### A table of maximum zone-centre phonon frequency without LO shift, elastic constant C11 and bulk modulus for crystals of space group R-3m

We look at 14 crystals of space group R-3m in this table. The columns hold the maximum zone-centre phonon frequency without LO shift, elastic constant C11 and bulk modulus. Every value was calculated with UPET 0.3.1 using PET-OMAD-S.

| crystal | max. phonon at Γ, no LO shift (cm⁻¹) | C11 (GPa) | bulk modulus (GPa) |
|---|---|---|---|
| K4HgP2 | 327.24 | 29.77 | 17.50 |
| Sr2TlCdHg4 | 123.35 | 53.63 | 38.58 |
| LiSbTe2 | 239.63 | 60.95 | 30.26 |
| CsYS2 | 265.49 | 81.13 | 44.36 |
| CaZrBi2 | 178.97 | 85.55 | 54.33 |
| NaGaSe2 | 235.84 | 87.27 | 45.87 |
| MgAg | 232.59 | 106.76 | 62.66 |
| Ni3Pb2O2 | 516.68 | 129.76 | 67.50 |
| KTlO2 | 412.19 | 135.39 | 77.78 |
| MgHfAs2 | 224.50 | 140.31 | 78.41 |
| MgHfP2 | 329.81 | 162.67 | 90.56 |
| Ta2Nb3As5 | 284.90 | 204.78 | 152.13 |
| Zn2GaIn3O8 | 602.69 | 244.69 | 153.08 |
| TaWB2 | 689.32 | 446.50 | 260.83 |

Which crystal has the highest bulk modulus? It is TaWB2, at 260.83 GPa. The lowest belongs to K4HgP2, at 17.50 GPa. There is a trend here. As the elastic constant C11 goes up, the bulk modulus tends to go up too. Expect some exceptions. The trend does not hold for every pair. Compare LiSbTe2 with Sr2TlCdHg4. The elastic constant C11 of LiSbTe2 is 60.95 GPa, that of Sr2TlCdHg4 is 53.63 GPa. But the bulk modulus of LiSbTe2 is lower, at 30.26 GPa against 38.58 GPa.